## Table: elastic constant C44, maximum zone-centre phonon frequency without LO shift and transverse speed of sound of crystals of space group R3 that contain oxygen

Calculations with PET-OMat-S in UPET 0.3.1 gave the elastic constant C44, maximum zone-centre phonon frequency without LO shift and transverse speed of sound listed here. The table holds 9 crystals of space group R3 that contain oxygen.

| crystal | C44 (GPa) | max. phonon at Γ, no LO shift (cm⁻¹) | transverse speed of sound (km/s) |
|---|---|---|---|
| Ni3SO6 | 67 | 704.01 | 3.882 |
| Li2NbBiO6 | 68 | 730.81 | 3.297 |
| Fe3SeO6 | 52 | 641.62 | 3.217 |
| BaHfTi2O6 | 40 | 563.28 | 2.842 |
| VZn2BO6 | 26 | 1088.33 | 3.219 |
| Li2TaAsO6 | 143 | 843.49 | 4.377 |
| ScAlFe2O6 | 91 | 647.79 | 4.513 |
| Li2NbVO6 | 28 | 861.33 | 3.104 |
| InFeBi2O6 | 38 | 590.36 | 2.201 |

There is a tendency here. A higher elastic constant C44 mostly means a higher transverse speed of sound. BaHfTi2O6 and VZn2BO6 are one exception. The elastic constant C44 of BaHfTi2O6 is higher (40 GPa against 26 GPa). But its transverse speed of sound is lower (2.842 km/s against 3.219 km/s).

These results say nothing about whether each crystal can be made. Some of them exist only on paper.